Calculated maximum atomic spin moment and maximum gap near the Fermi level are tabulated for 7 gallium vacancies. Calculations were done with LDA in GPAW. Prior to these calculations, all structures had been relaxed with r2SCAN.

| crystal | crystal structure | defect | max. spin moment of an atom (μB) | max. gap near the Fermi level (eV) |
|---|---|---|---|---|
| MgScGaO4 | Imma | Ga vacancy, cell of 27 atoms | 0.3 | 2.908 |
| Al2Ga2SnO8 | C2/m | Ga vacancy, cell of 38 atoms | 0.5 | 2.769 |
| Ga2O3 | R-3c | Ga vacancy, cell of 39 atoms | 0.3 | 2.539 |
| ZnGa2O4 | spinel | Ga vacancy, cell of 27 atoms | 0.3 | 2.074 |
| AlGa4P5 | R3m | Ga vacancy (site 1 of 4), cell of 39 atoms | 0.2 | 1.028 |
| Ga2CdSe4 | I-4 | Ga vacancy (site 1 of 2), cell of 34 atoms | 0.1 | 0.738 |
| Ga3AsN2 | Cmc2_1 | Ga vacancy (3-fold site), cell of 35 atoms | 0.1 | 0.668 |

The maximum gap near the Fermi level ranges from 0.668 eV for the Ga vacancy in Ga3AsN2 to 2.908 eV for the Ga vacancy in MgScGaO4. Where the maximum atomic spin moment is larger, the maximum gap near the Fermi level is usually larger as well. Against this trend, the maximum gap near the Fermi level of the Ga vacancy in Al2Ga2SnO8 (2.769 eV) is smaller than that of the Ga vacancy in MgScGaO4 (2.908 eV), even though the maximum atomic spin moment of the Ga vacancy in Al2Ga2SnO8 (0.5 μB) is larger than that of the Ga vacancy in MgScGaO4 (0.3 μB).